The 9 point defects in crystals that contain tungsten in the table below were calculated with r2SCAN in the unnamed code, and for each we give the defect formation energy, maximum shift of a host atom and maximum gap near the Fermi level.

| crystal | crystal structure | defect | defect formation energy (eV) | max. shift of a host atom (Å) | max. gap near the Fermi level (eV) |
|---|---|---|---|---|---|
| NaInW2O8 | P2 | W vacancy (4-fold site), cell of 23 atoms | 13.238 | 1.19 | 3.2 |
| GaCuW2O8 | P2 | W vacancy (6-fold site), cell of 23 atoms | 12.206 | 0.36 | 1.7 |
| K2WO4 | C2/m | O vacancy (site 1 of 3), cell of 27 atoms | 5.059 | 0.38 | 2.9 |
| W4SeS7 | – | S vacancy (site 1 of 3), sheet, cell of 35 atoms | 3.116 | 0.10 | 1.3 |
| W2MoS6 | – | S vacancy (next to 3 W), sheet, cell of 26 atoms | 3.080 | 0.08 | 1.3 |
| W4S3O5 | – | S vacancy (site 1 of 2), sheet, cell of 35 atoms | 2.642 | 0.16 | 0.9 |
| WSeS | – | Se vacancy, sheet, cell of 35 atoms | 2.610 | 0.15 | 1.3 |
| WO3 | Cmcm | H interstitial, cell of 33 atoms | 2.351 | 0.01 | 1.5 |
| NiWO4 | P2/c | W-on-Ni antisite, cell of 24 atoms | 1.225 | 0.07 | 1.1 |

Looking at the maximum shift of a host atom, the largest value belongs to the W vacancy in NaInW2O8 (1.19 Å) and the smallest to the H interstitial in WO3 (0.01 Å). Crystals with a higher defect formation energy tend to have a larger maximum shift of a host atom as well, though not necessarily without exceptions. Compare the S vacancy in W4SeS7 and the S vacancy in W4S3O5. The S vacancy in W4SeS7 has the higher defect formation energy, 3.116 eV against 2.642 eV, yet the maximum shift of a host atom of the S vacancy in W4SeS7, at 0.10 Å, is smaller than the 0.16 Å of the S vacancy in W4S3O5. The tendency also fails for the S vacancy in W2MoS6 compared with the Se vacancy in WSeS. The defect formation energy of the S vacancy in W2MoS6 is higher (3.080 eV against 2.610 eV), and yet its maximum shift of a host atom is smaller than that of the Se vacancy in WSeS (0.08 Å against 0.15 Å).

The energies below are for neutral defects, where atoms are exchanged with the pure elements.